**Computed electron affinity and surface energy across films with (010) faces**

For 9 films with (010) faces, the electron affinity and surface energy were calculated with LDA using VASP, and the results are given below.

```
crystal         crystal structure    film  electron affinity (eV)  surface energy (J/m²)
Na2SO4(010)                  Fddd   7.1 Å                    2.27                    0.6
Ge2SiN4(010)               P2_1/m   6.0 Å                    5.08                    2.5
Ge2Sb2Se5(010)                 Cm   5.6 Å                    3.86                    0.2
Ga2InAs3(010)                Imm2  12.2 Å                    4.45                    0.8
Ta2O5(010)                   Cmmm   6.4 Å                    4.06                    0.9
TiSiO4(010)                  Cmmm   6.2 Å                    6.68                    1.1
Ga3AlAs4(010)                  Cm   9.9 Å                    4.16                    0.7
Nb2O5(010)                   Pmmn  19.3 Å                    5.14                    0.9
MgZn2S3(010)                   Cc  11.5 Å                    3.62                    0.7
```

Crystals with a larger electron affinity mostly have a higher surface energy as well, though not without exception. Ga2InAs3(010) has a larger electron affinity than Ta2O5(010) (4.45 eV against 4.06 eV), yet its surface energy is lower: 0.8 J/m² against 0.9 J/m². Of all entries, Ge2SiN4(010) has the highest surface energy, 2.5 J/m², and Ge2Sb2Se5(010) the lowest, 0.2 J/m². Almost the same electron affinity (5.08 eV for Ge2SiN4(010), 5.14 eV for Nb2O5(010)) goes with a clearly different surface energy (2.5 J/m² against 0.9 J/m²).